Volume per atom and density of states near the Fermi level of crystals of two elements

The table below lists the volume per atom and density of states near the Fermi level of 12 crystals of two elements, calculated with vdW-DF-cx in SIESTA. The mean atomic mass is not a result of the calculations. It follows directly from the chemical formula.

| crystal | volume per atom (Å³) | mean atomic mass (u) | DOS within 0.2 eV of the Fermi level (states/eV per atom) |
|---|---|---|---|
| KN3 (I4/mcm) | 27.549 | 20 | 2.023 |
| V3Au (Pm-3n) | 14.067 | 87 | 1.772 |
| Nb3Zn (Pmm2) | 16.900 | 86 | 0.948 |
| Ge5Sn (I-4m2) | 25.782 | 80 | 0.047 |
| Ge3C (Imm2) | 17.573 | 57 | 0.075 |
| InCu2 (P-3m1) | 15.500 | 81 | 0.299 |
| NbS2 (P6_3/mmc) | 19.158 | 52 | 0.884 |
| TiS2 (CdI2 type) | 18.504 | 37 | 0.168 |
| ZrSi2 (Cmcm) | 16.631 | 49 | 0.236 |
| TiSe2 (CdI2 type) | 21.617 | 69 | 0.283 |
| TiSn (P6_3/mmc) | 26.700 | 83 | 0.442 |
| Zr2N (Pnnm) | 15.901 | 65 | 0.522 |

Of all entries, KN3 has the highest density of states near the Fermi level (2.023 states/eV per atom) and Ge5Sn the lowest (0.047 states/eV per atom). No clear trend connects the mean atomic mass with the density of states near the Fermi level for these crystals. Although the mean atomic mass of V3Au (87 u) nearly equals that of Nb3Zn (86 u), the density of states near the Fermi level differs clearly, 1.772 states/eV per atom for V3Au and 0.948 states/eV per atom for Nb3Zn.